The following density of states near the Fermi level, maximum atomic spin moment and work function values were obtained from SIESTA 5.4.2 calculations with LDA. The set comprised 7 films that contain silver. Before these calculations, all structures were relaxed with PBEsol.

```
crystal,crystal structure,film,DOS within 0.2 eV of the Fermi level (states/eV per atom),max. spin moment of an atom (μB),work function (eV)
Ni2Ag3Pt3(111),–,"9 Å, Pt at the surface",1.277,0.534,5.9
Al2CoAg(110),P4/mmm,6.1 Å,0.770,0.210,4.8
NiAgAu(0001),–,"14 Å, Ni at the surface",1.314,0.548,4.7
Al13Co6Ni3Ag2Ir6(110),–,"8 Å, Ag at the surface",0.620,0.954,4.5
TiAg3(111),Cu3Au type,7.1 Å,1.324,1.487,4.3
CoAg(11-20),WC type,8.0 Å,1.091,1.739,4.3
Ba2CoAg2Se2O2(100),I4/mmm,4.0 Å,0.539,2.281,2.7
```

As a rule, where the work function was larger, the maximum atomic spin moment was smaller. The trend did not hold for Ni2Ag3Pt3(111) compared with Al2CoAg(110). Although Ni2Ag3Pt3(111) had the larger work function (5.9 eV versus 4.8 eV), its maximum atomic spin moment (0.534 μB) was larger than that of Al2CoAg(110) (0.210 μB). The upper end of the work function range was 5.9 eV, for Ni2Ag3Pt3(111). The lower end was 2.7 eV, for Ba2CoAg2Se2O2(100). The 3 crystals that contain nickel had a mean work function of 5.0 eV, the others one of 4.0 eV.